Here we compare 13 crystals of two elements by their density of states near the Fermi level and Fermi velocity. The values are not measured but calculated, with HSE06 in the unnamed plane-wave code. All structures had first been relaxed with r2SCAN, and the calculations were then done on them. The column for mean atomic mass is included for comparison. It is fixed by the formula rather than obtained from the calculations.

| crystal | structure | DOS within 0.2 eV of the Fermi level (states/eV per atom) | mean atomic mass (u) | mean Fermi velocity (×10⁵ m/s) |
|---|---|---|---|---|
| Ti2Mo | I4/mmm | 1.101 | 64 | 3.56 |
| TiMo | P4/nmm | 1.038 | 72 | 3.95 |
| Hf2Mo | I4/mmm | 0.990 | 151 | 4.18 |
| Pt3Rh | Cu3Au type | 1.240 | 172 | 4.42 |
| V2Mo | I4/mmm | 0.988 | 66 | 4.78 |
| TiPd2 | Immm | 0.338 | 87 | 5.45 |
| Pd2Mo | Immm | 0.496 | 103 | 5.99 |
| Nb2Mo | I4/mmm | 0.764 | 94 | 6.02 |
| WMo | P4/nmm | 0.402 | 140 | 6.11 |
| AuPd | R-3m | 0.408 | 152 | 7.06 |
| PtAs | NiAs type | 0.433 | 135 | 7.42 |
| CuPd | R-3m | 0.321 | 85 | 8.46 |
| YC2 | I4/mmm | 0.225 | 38 | 10.50 |

Looking down the column for Fermi velocity, we find the highest value for YC2 (10.50 ×10⁵ m/s) and the lowest for Ti2Mo (3.56 ×10⁵ m/s). As a rule, though not always, the crystals whose Fermi velocity is higher are those whose density of states near the Fermi level is lower.

Not every pair fits, however. For PtAs and TiPd2 the Fermi velocity is 7.42 ×10⁵ m/s and 5.45 ×10⁵ m/s, and the density of states near the Fermi level is 0.433 states/eV per atom and 0.338 states/eV per atom, so the higher Fermi velocity here goes with the higher density of states near the Fermi level. Another counter-example is provided by Pt3Rh and TiMo. Of the two, Pt3Rh has the higher Fermi velocity (4.42 ×10⁵ m/s against 3.95 ×10⁵ m/s), but its density of states near the Fermi level (1.240 states/eV per atom) is higher than that of TiMo (1.038 states/eV per atom). The mean Fermi velocity is 4.94 ×10⁵ m/s for the 7 crystals that contain molybdenum and 7.22 ×10⁵ m/s for the rest of the table.